Crystals that contain oxygen, band gaps

For 7 crystals that contain oxygen I ran LDA calculations in Quantum ESPRESSO to get the band gaps. The values are in the table. All geometries come from an earlier relaxation with r2SCAN. The mean atomic mass is not a result of the calculations. It follows from the formula.

| crystal | band gap (eV) | mean atomic mass (u) |
|---|---|---|
| SiO2 (fluorite) | 1.833 | 20.03 |
| GaInO3 (R3c) | 1.688 | 46.51 |
| Sr2ZrSnO6 (P4/mbm) | 2.864 | 48.12 |
| TiTaO4 (I-4m2) | 0.000 | 48.80 |
| HfGe4SnO8 (P2/m) | 1.487 | 51.12 |
| Hf3Nb2O10 (I4/mmm) | 0.000 | 58.75 |
| Ba3TaNbO8 (R3m) | 4.394 | 62.60 |

Sorting by the band gap does not bring the mean atomic mass into any recognisable order. I should keep in mind that some of these crystals are only hypothetical. The calculations say nothing about whether they can be made.